## Formation energy, density and mean nearest-neighbour distance of crystals that contain phosphorus

For 7 crystals that contain phosphorus I computed the formation energy, density and mean nearest-neighbour distance with PET-MAD-S 1.6 in UPET, and the results are collected in the table below. Unlike the other columns, the mean atomic mass is simply worked out from the formula.

```
crystal,structure,mean atomic mass (u),formation energy (eV/atom),density (g/cm³),mean nearest-neighbour distance (Å)
Cd6As3P,R-3m,93.0,0.015,6.10,2.7007
Zr4GeP7,Pm,54.5,-1.031,5.29,2.6092
Al3InSb2P2,Pmm2,62.7,-0.366,4.01,2.4986
Zn3P2,Pn-3m,51.6,-0.102,4.77,2.4434
Al3Ga3As4P2,Cm,54.3,-0.550,4.10,2.4040
RuP4,P-1,45.0,-0.524,4.74,2.2145
Al4GaP4N,Imm2,31.6,-0.677,2.87,2.1899
```

The density spans from 2.87 g/cm³ for Al4GaP4N up to 6.10 g/cm³ for Cd6As3P. Crystals with a higher density tend to have a larger mean nearest-neighbour distance as well, though the trend is not strict. This does not hold for RuP4 and Al3InSb2P2: the density of RuP4 is higher (4.74 g/cm³ compared with 4.01 g/cm³), but its mean nearest-neighbour distance is smaller, 2.2145 Å against 2.4986 Å. For the 3 crystals that contain aluminium, the mean density is 3.66 g/cm³. The rest of the table averages 5.22 g/cm³.